For 8 crystals of space group R3m that contain antimony, we worked out the densities. The method was PBE, and the program was the unnamed code. The table shows the values. Unlike the other columns, the mean atomic mass is not calculated. It is taken from the formula.

```
crystal	density (g/cm³)	mean atomic mass (u)
Sn2Sb	6.54	120
GeSb2Te4	6.07	118
GeSbTe3	6.16	115
Sb2As	6.58	106
SbSe3	5.98	90
SbSe5	2.98	86
Sb3S2	4.35	86
MgGeSb2	4.29	85
```

There is a trend in the table. Crystals with a higher density tend to have a higher mean atomic mass. The trend does not hold for Sb2As and GeSb2Te4. Sb2As has a density of 6.58 g/cm³ and GeSb2Te4 one of 6.07 g/cm³. Still, the mean atomic mass of Sb2As is lower: 106 u against 118 u. GeSb2Te4 is less dense than Sb2As even with heavier atoms. Its volume per atom is larger. It is 32.3 Å³ for GeSb2Te4 and 26.8 Å³ for Sb2As. The density is highest for Sb2As, at 6.58 g/cm³. It is lowest for SbSe5, at 2.98 g/cm³.